**Record of volume per atom and Young's modulus for crystals that contain barium**

Calculated values of volume per atom and Young's modulus for 11 crystals that contain barium are given below. All runs used SevenNet-0 in SevenNet 0.13.0.

| crystal | structure | volume per atom (Å³) | Young's modulus (GPa) |
|---|---|---|---|
| Ba3Na2Sr3 | R3m | 53.62 | 17 |
| BaCaLi2Zn2 | Amm2 | 25.98 | 18 |
| Ba2Sr2BiSb | Imm2 | 42.42 | 21 |
| Ba2Pd4BiAs3 | I4mm | 25.00 | 29 |
| BaPbSeS | R3m | 31.98 | 39 |
| Ba2GeTe3 | P-3m1 | 37.61 | 44 |
| Ba2Cu3AgO4 | C2/m | 17.73 | 59 |
| BaSrPb2O6 | Cmmm | 16.00 | 129 |
| BaHf2SnO6 | Pmm2 | 14.76 | 171 |
| Ba3RuSn2O9 | P-3m1 | 14.41 | 179 |
| Ba2ZrRuO6 | Fm-3m | 14.32 | 182 |

Crystals with a higher Young's modulus mostly had a smaller volume per atom. Ba2GeTe3 and BaCaLi2Zn2 were one exception. Although Ba2GeTe3 had the higher Young's modulus (44 GPa, against 18 GPa for BaCaLi2Zn2), its volume per atom of 37.61 Å³ was larger than the 25.98 Å³ of BaCaLi2Zn2.